Crystals that contain oxygen: volume per atom, formation energy and density

The table lists the volume per atom, formation energy and density of 13 crystals that contain oxygen. All values were calculated with MACE-MPA-0 in MACE.

| crystal | structure | volume per atom (Å³) | formation energy (eV/atom) | density (g/cm³) |
|---|---|---|---|---|
| HfSi2GeO8 | R3m | 21.188 | −2.7324 | 2.84 |
| CO2 | I-4m2 | 8.286 | −1.0592 | 2.94 |
| Li6AgBiO6 | R-3m | 10.985 | −1.5689 | 4.91 |
| ScNbO4 | P2_1/c | 11.264 | −3.0400 | 4.96 |
| KLuZr2O6 | Pmm2 | 15.074 | −3.2564 | 5.43 |
| Ca2TaInO6 | I4/m | 13.202 | −2.7963 | 5.94 |
| SrCaHfNbO6 | I-4 | 13.375 | −3.1786 | 6.15 |
| GeSnO4 | I4_1md | 11.169 | −1.7626 | 6.33 |
| Ba2SiGeO6 | Fm-3m | 11.994 | −2.4034 | 6.53 |
| BaSrHfTiO6 | P4_2/mmc | 13.602 | −3.3758 | 6.68 |
| SrCaHf2O6 | Amm2 | 14.167 | −3.4815 | 6.81 |
| Zr2HfTiO8 | P2/m | 10.806 | −3.3522 | 6.87 |
| ZnHgO2 | Cmmm | 16.000 | −0.9104 | 7.73 |

The formation energy and the volume per atom show no clear relation in this table. Sorted by volume per atom, the table starts with CO2 at 8.286 Å³. It ends with HfSi2GeO8 at 21.188 Å³.